**The maximum gap near the Fermi level and defect formation energy of point defects in crystals that contain scandium, as calculated**

The table lists maximum gap near the Fermi level and defect formation energy for 10 point defects in crystals that contain scandium. I calculated every value with PBE, running VASP.

| crystal | crystal structure | defect | max. gap near the Fermi level (eV) | defect formation energy (eV) |
|---|---|---|---|---|
| Y3Sc2AlN6 | P3m1 | Sc-on-Y antisite (site 2 of 3), cell of 36 atoms | 0.231 | −0.41 |
| ScAlN2 | C2/m | N vacancy, +1% biaxial strain in the (11-20) plane, cell of 35 atoms | 0.316 | 3.58 |
| Sc2InN3 | I4/mmm | N vacancy (next to 1 In and 5 Sc), cell of 29 atoms | 0.390 | 2.84 |
| Sc2AlInN4 | Cm | Sc-on-Al antisite, cell of 32 atoms | 1.246 | −1.79 |
| ScAlInN3 | P3m1 | Al-on-In antisite, cell of 24 atoms | 1.574 | −2.53 |
| Ba2ScTaO6 | P4/mmm | Ba vacancy, cell of 29 atoms | 1.719 | 8.05 |
| ScGaN2 | R-3m | Ga-on-Sc antisite, cell of 28 atoms | 1.777 | 3.74 |
| YSc2Al2InN6 | P1 | In-on-Sc antisite (site 1 of 2), cell of 36 atoms | 2.350 | 3.61 |
| ScTaO4 | Cmmm | Ta-on-Sc antisite, cell of 24 atoms | 2.648 | 3.30 |
| ScInO3 | R32 | Sc-on-In antisite, cell of 40 atoms | 2.928 | −4.96 |

The Ba vacancy in Ba2ScTaO6 has the highest defect formation energy in the table, at 8.05 eV, and the Sc-on-In antisite in ScInO3 the lowest, at −4.96 eV. The defect formation energy and the maximum gap near the Fermi level don't seem to be related in any clear way here. Taking the 5 crystals that contain indium, the mean defect formation energy is −0.57 eV, against 3.65 eV for the rest.

These are neutral defects. The energies assume the atoms are exchanged with the pure elements.